# Bulk modulus, density and maximum zone-centre phonon frequency without LO shift of crystals that contain titanium

Using the unnamed code, the bulk modulus, density and maximum zone-centre phonon frequency without LO shift were calculated at the PBEsol level for 12 crystals that contain titanium, and the values are summarised in the following table.

| crystal | bulk modulus (GPa) | density (g/cm³) | max. phonon at Γ, no LO shift (cm⁻¹) |
|---|---|---|---|
| Hf2TiTaN4 (I-4m2) | 303.1 | 12.5 | 577.40 |
| TiTaWC3 (I4mm) | 331.6 | 12.0 | 711.88 |
| TiCuRuW (P4mm) | 225.8 | 11.7 | 270.03 |
| Ti2Pt2SiGe (R3m) | 173.2 | 9.6 | 325.11 |
| HfTi2C3 (I4/mmm) | 254.5 | 8.0 | 676.63 |
| ZrTiGe2 (P-6m2) | 121.2 | 6.8 | 310.82 |
| Ti2FeSe2S2 (C2/m) | 117.8 | 5.7 | 359.55 |
| Ti2GaC (R-3m) | 148.1 | 5.5 | 662.03 |
| Ba2CaTi3O9 (P-3m1) | 183.0 | 5.5 | 787.67 |
| ZrTiSi2 (Pmn2_1) | 153.2 | 5.1 | 433.59 |
| Ti6Al5Ga (C2/m) | 121.8 | 4.3 | 339.71 |
| TiSiO4 (Pmc2_1) | 15.4 | 2.1 | 1139.25 |

At 12.5 g/cm³, the density of Hf2TiTaN4 is the highest in the set. The lowest value, 2.1 g/cm³, belongs to TiSiO4. A higher bulk modulus is, on the whole, accompanied by a higher density. This tendency is not without exceptions. ZrTiSi2 has a higher bulk modulus than ZrTiGe2 (153.2 GPa against 121.2 GPa), yet its density is lower (5.1 g/cm³ against 6.8 g/cm³).